Calculated band gaps of crystals that contain zinc

We report the band gaps of 13 crystals that contain zinc, calculated at the PBE level with CP2K. The geometries used here were obtained from earlier relaxations with PBEsol. The mean atomic mass is not a calculated quantity but follows directly from the chemical formula. These calculations give no indication of whether each crystal can be synthesised, and some of them have so far been proposed only on paper.

```
crystal	mean atomic mass (u)	band gap (eV)
Zn2PdPt (Pmmm)	108.06	0.00
ZnCd2Se3 (P3m1)	87.85	0.66
ZnCo2Ge (Heusler)	63.97	0.00
ZnGaNi2 (P4/mmm)	63.12	0.00
ZnInAuO4 (R3m)	63.02	0.00
SrZnAsF (P4/nmm)	61.73	0.84
Zn5TeS4 (I-4m2)	58.27	1.08
ZnCdGe2O6 (R3)	41.90	1.96
ZnGeN2 (R3m)	41.51	0.00
LiZn3SbO6 (R-3c)	38.26	1.55
CaZn3O4 (Cm)	37.53	1.40
Sc2ZnO4 (spinel)	31.33	3.07
Sc2ZnO4 (R3m)	31.33	3.50
```

The mean band gap is 1.91 eV for the 6 crystals that contain oxygen and 0.37 eV for all others. The band gap and the mean atomic mass broadly move in opposite directions: where the former is larger, the latter is usually lower. ZnCd2Se3 and ZnInAuO4 run counter to this tendency. The band gap of ZnCd2Se3 (0.66 eV) exceeds that of ZnInAuO4 (0.00 eV), whereas the mean atomic mass of ZnCd2Se3 (87.85 u) is higher than that of ZnInAuO4 (63.02 u).